**Survey of crystals that contain carbon: minimum direct gaps**

For 6 crystals that contain carbon, the minimum direct gaps were calculated with evGW0@PBEsol, using VASP 6.6.1. The table collects the results. The structures used here come from an earlier relaxation with HSE06+D3. The mean atomic mass is not a calculated result. It follows directly from the formula.

```
crystal	structure	mean atomic mass (u)	minimum direct gap (eV)
H5C9SClO	P-1	12	3.1
H2SeC4N	P2_1/c	18	5.0
H2C4SN	P2_1/c	12	5.2
H2C4NO	P2_1/c	10	5.8
CO2	Pa-3	15	11.2
CO2	rutile	15	11.5
```

No clear connection between the mean atomic mass and the minimum direct gap appears among these crystals. CO2 (rutile) has the largest minimum direct gap in the table, 11.5 eV, and H5C9SClO has the smallest, at 3.1 eV.